The table summarizes PBEsol results from VASP for the distance to the site's neighbours, change in volume per atom and density of states near the Fermi level of 12 point defects in crystals that contain nickel.

| crystal | crystal structure | defect | mean distance to neighbours (Å) | change in volume (%) | DOS within 0.4 eV of the Fermi level (states/eV per atom) |
|---|---|---|---|---|---|
| CoNiCu | P3m1 | 25% Mn | 2.4952 | 0.99 | 1.08 |
| Fe3CoNiPd | P4mm | 16.7% Al | 2.5247 | 0.79 | 0.89 |
| Fe3Co2Ni7 | Pmmm | 7.14% Au | 2.5324 | 3.16 | 0.86 |
| FeNi | P4/mmm | 25% Cu | 2.4893 | 1.34 | 0.82 |
| NiS2 | Pa-3 | 6.25% Se | 2.3506 | 1.17 | 0.70 |
| AlNi | R-3m | 25% Co | 2.5866 | -0.53 | 0.63 |
| NiSe2 | Pa-3 | B-doped, cell of 24 atoms | 2.1672 | -2.79 | 0.57 |
| NiAg2Sn | P4/nmm | 25% Cd | 2.9151 | 2.88 | 0.41 |
| NiPtSi2 | P4mm | 12.5% Pb | 2.7889 | 3.95 | 0.40 |
| NiPt3Si4 | Pm | 25% Sb | 2.7509 | 9.04 | 0.32 |
| NiSi2 | fluorite | In-doped, cell of 24 atoms | 2.4624 | 2.62 | 0.28 |
| Al6CoNi | P-6m2 | 16.7% Zn | 2.3857 | -1.04 | 0.22 |

Among these crystals, NiAg2Sn with 25% Cd has the largest distance to the site's neighbours at 2.9151 Å, while B-doped NiSe2 has the smallest at 2.1672 Å. Looking down the table, the crystals with a larger distance to the site's neighbours mostly show a larger change in volume per atom as well. Not every crystal follows this pattern. Compare AlNi with 25% Co and In-doped NiSi2, whose distance to the site's neighbours values are 2.5866 Å and 2.4624 Å, respectively. Although the distance to the site's neighbours of AlNi with 25% Co is larger, its change in volume per atom (-0.53 %) is smaller than that of In-doped NiSi2 (2.62 %).